Longitudinal speed of sound and mean nearest-neighbour distance for a set of crystals of the CsCl type

The table below lists the longitudinal speed of sound and mean nearest-neighbour distance of 9 crystals of the CsCl type, all calculated with r2SCAN+rVV10 in VASP 6.6.1.

| crystal | longitudinal speed of sound (km/s) | mean nearest-neighbour distance (Å) |
|---|---|---|
| CsAu | 1.987 | 3.64 |
| TlI | 2.220 | 3.63 |
| MgAg | 4.391 | 2.85 |
| ZrCu | 4.725 | 2.81 |
| TiRu | 6.846 | 2.65 |
| MnRh | 5.749 | 2.61 |
| AlRh | 6.667 | 2.58 |
| FeCo | 6.503 | 2.45 |
| AlCo | 7.761 | 2.44 |

The longitudinal speed of sound spans from 1.987 km/s for CsAu up to 7.761 km/s for AlCo. The mean nearest-neighbour distance and the longitudinal speed of sound broadly run against each other here: where the first is larger, the second is usually lower. One pair that goes against the trend is TiRu and FeCo. The mean nearest-neighbour distance is 2.65 Å for TiRu and 2.45 Å for FeCo, while the longitudinal speed of sound is 6.846 km/s and 6.503 km/s, so the longitudinal speed of sound of TiRu is higher despite its larger mean nearest-neighbour distance.